**Table of volume per atom and formation energy for crystals of space group Ia-3 that contain oxygen**

Calculations with MACE-MPA-0 in MACE gave the volume per atom and formation energy of 7 crystals of space group Ia-3 that contain oxygen. The table shows the results. Unlike the other columns, the mean atomic mass is not computed. It is fixed by the formula.

```
crystal  volume per atom (Å³)  formation energy (eV/atom)  mean atomic mass (u)
Y2O3                   15.329                     -3.7132                 45.16
Sc2O3                  12.189                     -3.7119                 27.58
Gd2O3                  15.976                     -3.6406                 72.50
La2O3                  18.513                     -3.6264                 65.16
Al2O3                   9.002                     -3.1528                 20.39
Ga2O3                  10.303                     -1.9895                 37.49
In2O3                  13.654                     -1.7471                 55.53
```

There is a trend between the mean atomic mass and the volume per atom. Crystals with a higher mean atomic mass mostly show a larger volume per atom. An exception is Gd2O3. Its mean atomic mass of 72.50 u is higher than the 65.16 u of La2O3. Its volume per atom of 15.976 Å³ is smaller than the 18.513 Å³ of La2O3.